## Crystals of space group P1 and their lattice parameter b and static permittivity

The table lists the lattice parameter b and static permittivity of 13 crystals of space group P1, as calculated with PBEsol in VASP 6.6.1.

| crystal | b (Å) | static relative permittivity |
|---|---|---|
| ZrHf2SnO8 | 5.12 | 18.61 |
| TiSiGeSnO8 | 5.43 | 5.53 |
| Al3In2BN6 | 5.46 | 11.22 |
| BPSO3 | 4.56 | 6.14 |
| TiSiGe2N4O2 | 5.53 | 8.21 |
| Ta2SbAsO8 | 5.53 | 22.80 |
| HfSi2Ge2SnN8 | 5.83 | 15.22 |
| YScTa2O8 | 5.12 | 23.24 |
| ZrHf2TiO8 | 5.10 | 22.49 |
| SiGeSnO6 | 5.18 | 6.49 |
| Ti3GeN4O2 | 5.79 | 10.74 |
| YScSiGeO7 | 5.48 | 11.11 |
| ZrHfSiO6 | 5.70 | 4.90 |

The highest static permittivity in the table is found for YScTa2O8 (23.24), the lowest for ZrHfSiO6 (4.90). No clear relation between the lattice parameter b and the static permittivity is apparent in this table.

Averaged over the 6 crystals that contain silicon, the static permittivity is 8.58, compared with 16.46 for the rest of the table. Although the lattice parameter b is almost equal for Ta2SbAsO8 (5.53 Å) and YScSiGeO7 (5.48 Å), the static permittivity differs markedly, being 22.80 and 11.11 respectively.